Computed change in volume per atom, distance to the site's neighbours and substitution energy across fluorine-doped crystals

Here we look at 8 fluorine-doped crystals. Their change in volume per atom, distance to the site's neighbours and substitution energy were calculated in SevenNet with SevenNet-l3i5, and the table below shows the results.

\begin{tabular}{lrrrrr}
\hline
crystal & crystal structure & defect & change in volume (\%) & mean distance to neighbours (Å) & substitution energy (eV) \\
\hline
BaSrTi2O6 & P4mm & F-doped, cell of 30 atoms & -0.192 & 2.19 & -0.7 \\
Hf2SN2 & P6\_3/mmc & F-doped, cell of 30 atoms & 0.042 & 3.00 & -1.4 \\
La2O3 & P-3m1 & F-doped, cell of 30 atoms & 0.262 & 2.51 & -0.2 \\
Ba2CuO3 & Immm & F-doped, cell of 30 atoms & 1.068 & 2.28 & -1.6 \\
ZrTiPb2O6 & Pmm2 & F-doped, cell of 30 atoms & 1.183 & 2.14 & -0.9 \\
Mg3ZnO4 & Pmm2 & F-doped, cell of 32 atoms & 1.471 & 2.23 & 0.1 \\
MgO & I4/mmm & F-doped, −1.2\% biaxial strain in the (001) plane, cell of 32 atoms & 1.838 & 2.21 & 1.8 \\
MgAl2O4 & R3m & F-doped, cell of 28 atoms & 3.216 & 2.10 & 2.3 \\
\hline
\end{tabular}

The substitution energy is highest for F-doped MgAl2O4, at 2.3 eV, and lowest for F-doped Ba2CuO3, at -1.6 eV. There is a general tendency in the table for the change in volume per atom to increase as the substitution energy increases. Contrary to this tendency, F-doped BaSrTi2O6 has a higher substitution energy than F-doped Ba2CuO3 (-0.7 eV against -1.6 eV), while its change in volume per atom is smaller (-0.192 % against 1.068 %). Grouping the crystals gives the following means for the substitution energy: 1.4 eV for the 3 that contain magnesium, and -1.0 eV for the remainder.

In what follows the defects are neutral, and the energies assume that atoms are exchanged with the pure elements.